Crystals of the NiAs type: Fermi velocity and density of states near the Fermi level

For 12 crystals of the NiAs type, Fermi velocity and density of states near the Fermi level were calculated with rSCAN using VASP. The results are given below. The geometries were taken from a previous relaxation with PBEsol. The mean atomic mass is not a calculated result. It follows from the chemical formula.

```json
[
  {"crystal": "CrP", "mean atomic mass (u)": 41.5, "mean Fermi velocity (×10⁵ m/s)": 3.896, "DOS within 0.2 eV of the Fermi level (states/eV per atom)": 0.528},
  {"crystal": "CrAs", "mean atomic mass (u)": 63.5, "mean Fermi velocity (×10⁵ m/s)": 4.912, "DOS within 0.2 eV of the Fermi level (states/eV per atom)": 0.493},
  {"crystal": "FeAs", "mean atomic mass (u)": 65.4, "mean Fermi velocity (×10⁵ m/s)": 2.887, "DOS within 0.2 eV of the Fermi level (states/eV per atom)": 0.923},
  {"crystal": "NiAs", "mean atomic mass (u)": 66.8, "mean Fermi velocity (×10⁵ m/s)": 6.061, "DOS within 0.2 eV of the Fermi level (states/eV per atom)": 0.486},
  {"crystal": "CoAs", "mean atomic mass (u)": 66.9, "mean Fermi velocity (×10⁵ m/s)": 5.198, "DOS within 0.2 eV of the Fermi level (states/eV per atom)": 0.578},
  {"crystal": "MnSe", "mean atomic mass (u)": 67.0, "mean Fermi velocity (×10⁵ m/s)": 4.697, "DOS within 0.2 eV of the Fermi level (states/eV per atom)": 0.488},
  {"crystal": "AlSb", "mean atomic mass (u)": 74.4, "mean Fermi velocity (×10⁵ m/s)": 8.357, "DOS within 0.2 eV of the Fermi level (states/eV per atom)": 0.316},
  {"crystal": "MoAs", "mean atomic mass (u)": 85.4, "mean Fermi velocity (×10⁵ m/s)": 5.511, "DOS within 0.2 eV of the Fermi level (states/eV per atom)": 0.464},
  {"crystal": "CrSb", "mean atomic mass (u)": 86.9, "mean Fermi velocity (×10⁵ m/s)": 5.460, "DOS within 0.2 eV of the Fermi level (states/eV per atom)": 0.406},
  {"crystal": "RhAs", "mean atomic mass (u)": 88.9, "mean Fermi velocity (×10⁵ m/s)": 6.183, "DOS within 0.2 eV of the Fermi level (states/eV per atom)": 0.556},
  {"crystal": "AgAu", "mean atomic mass (u)": 152.4, "mean Fermi velocity (×10⁵ m/s)": 8.780, "DOS within 0.2 eV of the Fermi level (states/eV per atom)": 0.260},
  {"crystal": "AuSn", "mean atomic mass (u)": 157.8, "mean Fermi velocity (×10⁵ m/s)": 12.029, "DOS within 0.2 eV of the Fermi level (states/eV per atom)": 0.299}
]
```

A higher mean atomic mass mostly goes with a higher Fermi velocity in this table. Compared with NiAs, MnSe has a higher mean atomic mass (67.0 u against 66.8 u) but a lower Fermi velocity (4.697 ×10⁵ m/s against 6.061 ×10⁵ m/s), contrary to the tendency.

CrSb and AlSb also depart from the tendency. CrSb has the higher mean atomic mass, 86.9 u compared with 74.4 u, but its Fermi velocity of 5.460 ×10⁵ m/s is lower than the 8.357 ×10⁵ m/s of AlSb. Of all entries, AuSn shows the highest Fermi velocity (12.029 ×10⁵ m/s) and FeAs the lowest (2.887 ×10⁵ m/s). Replacing one element by the next member of its group raises the Fermi velocity at each step: CrP 3.896 ×10⁵ m/s, CrAs 4.912 ×10⁵ m/s, CrSb 5.460 ×10⁵ m/s.